## Notes on Fermi velocity and density of states near the Fermi level in crystals of three elements

Calculated Fermi velocity and density of states near the Fermi level for 13 crystals of three elements (LAK, VASP 6.6.1). Before these runs the structures were relaxed with a different method, r2SCAN.

\begin{tabular}{lrr}
\hline
crystal & mean Fermi velocity (×10⁵ m/s) & DOS within 0.2 eV of the Fermi level (states/eV per atom) \\
\hline
In2PTe (R-3m) & 11.7 & 0.203 \\
InCu2Sn (Cmmm) & 11.1 & 0.306 \\
InAuGe (half-Heusler) & 10.0 & 0.296 \\
TiTaC2 (R-3m) & 7.4 & 0.271 \\
PtRhMo2 (Pmm2) & 5.8 & 0.533 \\
HgCdSe2 (P4/mmm) & 5.2 & 0.268 \\
ZrHfSi2 (Pmmm) & 4.7 & 0.390 \\
CuPtMo2 (Pmm2) & 4.3 & 0.507 \\
LiMoS2 (R-3m) & 4.0 & 0.558 \\
LiMoN2 (R-3m) & 3.8 & 0.502 \\
MoSiC2 (R3m) & 3.2 & 0.340 \\
Hf2AlC (Imm2) & 3.1 & 0.546 \\
Hf2TaC (Imm2) & 2.7 & 0.768 \\
\hline
\end{tabular}

The highest density of states near the Fermi level in the table is that of Hf2TaC (0.768 states/eV per atom), the lowest that of In2PTe (0.203 states/eV per atom). In crystals whose density of states near the Fermi level is higher, the Fermi velocity is mostly lower.

Compare PtRhMo2 with MoSiC2: PtRhMo2 has the higher density of states near the Fermi level (0.533 states/eV per atom against 0.340 states/eV per atom) but the higher Fermi velocity (5.8 ×10⁵ m/s against 3.2 ×10⁵ m/s). Mean density of states near the Fermi level: 0.268 states/eV per atom for the 3 crystals that contain indium, 0.468 states/eV per atom for the rest.